# Computed density of states near the Fermi level and maximum atomic spin moment of selected point defects in crystals that contain cobalt

The table below lists the density of states near the Fermi level and maximum atomic spin moment of 7 point defects in crystals that contain cobalt, calculated with WC in FLEUR. The geometries come from an earlier relaxation with PBE.

```json
[
  {"crystal": "Co2Rh", "crystal structure": "P-6m2", "defect": "12.5% Au", "DOS within 0.4 eV of the Fermi level (states/eV per atom)": 1.149, "max. spin moment of an atom (μB)": 1.9},
  {"crystal": "Mn2FeCo3Ni6", "crystal structure": "Pmm2", "defect": "16.7% Li", "DOS within 0.4 eV of the Fermi level (states/eV per atom)": 1.117, "max. spin moment of an atom (μB)": 3.1},
  {"crystal": "Co3Cu3Pt2", "crystal structure": "P-4m2", "defect": "25% Ir", "DOS within 0.4 eV of the Fermi level (states/eV per atom)": 1.059, "max. spin moment of an atom (μB)": 1.9},
  {"crystal": "Co3Cu", "crystal structure": "P-6m2", "defect": "16.7% Ni", "DOS within 0.4 eV of the Fermi level (states/eV per atom)": 1.030, "max. spin moment of an atom (μB)": 1.7},
  {"crystal": "Fe2Co3Ni3", "crystal structure": "Pmmm", "defect": "16.7% Mn", "DOS within 0.4 eV of the Fermi level (states/eV per atom)": 1.022, "max. spin moment of an atom (μB)": 2.9},
  {"crystal": "Ti3CoRuMo", "crystal structure": "P4mm", "defect": "16.7% Ta, +0.5% biaxial strain in the (001) plane", "DOS within 0.4 eV of the Fermi level (states/eV per atom)": 0.747, "max. spin moment of an atom (μB)": 0.3},
  {"crystal": "FeCoSi", "crystal structure": "P-3m1", "defect": "25% Ga, −1.2% biaxial strain in the (0001) plane", "DOS within 0.4 eV of the Fermi level (states/eV per atom)": 0.660, "max. spin moment of an atom (μB)": 2.7}
]
```

- The largest maximum atomic spin moment here is that of Mn2FeCo3Ni6 with 16.7% Li, 3.1 μB, and the smallest is found for Ti3CoRuMo with 16.7% Ta, 0.3 μB.
- The density of states near the Fermi level and the maximum atomic spin moment do not appear to be related in any clear way for these crystals.
- Of the crystals in the table, 3 contain iron. Their mean maximum atomic spin moment is 2.9 μB, whereas that of the rest is 1.4 μB.